**Volume per atom and maximum atomic spin moment of crystals that contain molybdenum**

The values of volume per atom and maximum atomic spin moment in this table are calculated, not measured. They come from RPBE runs in the unnamed plane-wave code for 6 crystals that contain molybdenum.

```
crystal,volume per atom (Å³),max. spin moment of an atom (μB)
CoMo (R-3m),13.646,0.94
CoMo (CsCl type),13.818,1.64
CoMo (P4/mmm),13.638,1.88
Ba2CoMoO6 (Fm-3m),13.796,2.56
Ba2FeMoO6 (Fm-3m),13.847,3.59
Ba2MnMoO6 (I4/mmm),14.425,4.11
```

The largest volume per atom here is 14.425 Å³, for Ba2MnMoO6. The smallest is 13.638 Å³, for CoMo (P4/mmm). Where the maximum atomic spin moment is larger, the volume per atom is mostly larger too. CoMo (P4/mmm) has a larger maximum atomic spin moment than CoMo (R-3m), at 1.88 μB against 0.94 μB. Yet its volume per atom is smaller, at 13.638 Å³ against 13.646 Å³. Split the table into the 3 crystals that contain oxygen and the rest. The mean volume per atom is 14.023 Å³ for the first group and 13.701 Å³ for the second.

Whether each of these crystals can be made is not shown by the calculations. Some are known only in theory.